**Crystals of space group C2/m that contain nitrogen: lattice parameter b and lattice parameter a**

We list 7 crystals of space group C2/m that contain nitrogen in the table below. Each row shows the lattice parameter b and lattice parameter a of one crystal. These values were computed with rev-vdW-DF2 in Quantum ESPRESSO.

| crystal | b (Å) | a (Å) |
|---|---|---|
| AlPN2 | 2.904 | 13.826 |
| AlB2N3 | 2.673 | 13.735 |
| AlB3N4 | 2.622 | 13.580 |
| InB3N4 | 2.630 | 13.440 |
| AlBN2 | 2.759 | 13.330 |
| ScB3N4 | 2.579 | 11.396 |
| SnH4N2F2 | 3.288 | 10.724 |

The lattice parameter a does not follow the lattice parameter b in any clear way here.